Below you will find 8 films with (010) faces with their minimum direct gap, ionisation energy and electron affinity, all of them computed with LAK in VASP 6.6.1. These values were computed on structures that had already been relaxed with r2SCAN.

| crystal | crystal structure | film | minimum direct gap (eV) | ionisation energy (eV) | electron affinity (eV) |
|---|---|---|---|---|---|
| SnSiO4(010) | Cmmm | 6.4 Å | 2.505 | 7.86 | 5.385 |
| PbF2(010) | Pnma | 3.9 Å | 5.161 | 7.11 | 1.944 |
| BiSI(010) | Pnma | 8.3 Å | 2.546 | 6.31 | 3.812 |
| Ta2O5(010) | Cmmm | 13.1 Å | 2.650 | 5.90 | 4.320 |
| MgCd2Te2Se(010) | Cm | 11.2 Å | 2.270 | 5.87 | 3.599 |
| BeCd4Te3Se2(010) | Cm | 4.3 Å | 2.512 | 5.82 | 3.304 |
| OsP2(010) | Pnnm | 14.7 Å | 0.934 | 5.66 | 4.807 |
| Cd3Te2Se(010) | Imm2 | 20.2 Å | 1.483 | 5.58 | 4.101 |

Of all the crystals here, PbF2(010) has the largest minimum direct gap (5.161 eV), while OsP2(010) has the smallest (0.934 eV). Crystals with a larger minimum direct gap mostly have a higher ionisation energy as well. This does not hold for Ta2O5(010) and SnSiO4(010). Although Ta2O5(010) has a larger minimum direct gap, 2.650 eV against 2.505 eV, its ionisation energy of 5.90 eV is lower than the 7.86 eV of SnSiO4(010). SnSiO4(010) and BeCd4Te3Se2(010) have nearly the same minimum direct gap (2.505 eV and 2.512 eV), but clearly different ionisation energies: 7.86 eV against 5.82 eV.